Elastic constant C13 and Debye temperature of crystals that contain germanium

The table below gives the elastic constant C13 and Debye temperature of 7 crystals that contain germanium, calculated with PBE in GPAW. Of the quantities tabulated, only the mean atomic mass is obtained from the formula rather than calculated.

```
crystal          C13 (GPa)  elastic Debye temperature (K)  mean atomic mass (u)
SrMoGeO6 (P312)      49.52                          399.3                  39.1
CaMoGeO6 (P312)      53.04                          448.8                  33.9
MoGePbO6 (P312)      51.44                          332.9                  52.4
BaMoGeO6 (P312)      46.89                          357.5                  44.7
Si7Ge (P-4m2)        54.44                          568.5                  33.7
Ge3C (P-4m2)         57.25                          421.8                  57.5
Ge4TeSe3 (R3m)       21.53                          223.7                  81.9
```

The highest elastic constant C13 in the table belongs to Ge3C (57.25 GPa). The lowest elastic constant C13 belongs to Ge4TeSe3 (21.53 GPa). Taken as a whole, the table suggests that a higher Debye temperature usually accompanies a higher elastic constant C13. MoGePbO6 and SrMoGeO6 illustrate an exception: the elastic constant C13 of MoGePbO6 (51.44 GPa) is higher than that of SrMoGeO6 (49.52 GPa), but the Debye temperature of MoGePbO6 (332.9 K) is lower than that of SrMoGeO6 (399.3 K). In the series CaMoGeO6 53.04 GPa, SrMoGeO6 49.52 GPa, BaMoGeO6 46.89 GPa, where one element is swapped for the next one down its group, every step brings a drop in the elastic constant C13.